**Table of density of states near the Fermi level and Fermi velocity for crystals of space group Pmm2**

For 7 crystals of space group Pmm2, the table gives the density of states near the Fermi level and Fermi velocity as calculated with PW91 in GPAW 26.7.0. Before the calculations, each structure was relaxed with r2SCAN. Unlike the other columns, the mean atomic mass follows directly from the formula.

```
crystal   mean atomic mass (u)  DOS within 0.2 eV of the Fermi level (states/eV per atom)  mean Fermi velocity (×10⁵ m/s)
HgSnTeSe                 131.5                                                       0.20                           6.707
Al2CuAg                   56.3                                                       0.24                           8.482
PtIrWMo                  166.8                                                       0.52                           5.280
TaPtIrW                  188.0                                                       0.68                           4.150
NbPtIrW                  166.0                                                       0.70                           4.392
PtIrRuW                  168.1                                                       0.86                           3.341
LuYZrTa                  134.0                                                       1.07                           2.405
```

Of all entries, Al2CuAg has the highest Fermi velocity and LuYZrTa the lowest Fermi velocity, with 8.482 ×10⁵ m/s and 2.405 ×10⁵ m/s. The crystals with a higher density of states near the Fermi level mostly have a lower Fermi velocity. Against this tendency, Al2CuAg has a higher density of states near the Fermi level than HgSnTeSe (0.24 states/eV per atom and 0.20 states/eV per atom) and still a higher Fermi velocity (8.482 ×10⁵ m/s and 6.707 ×10⁵ m/s).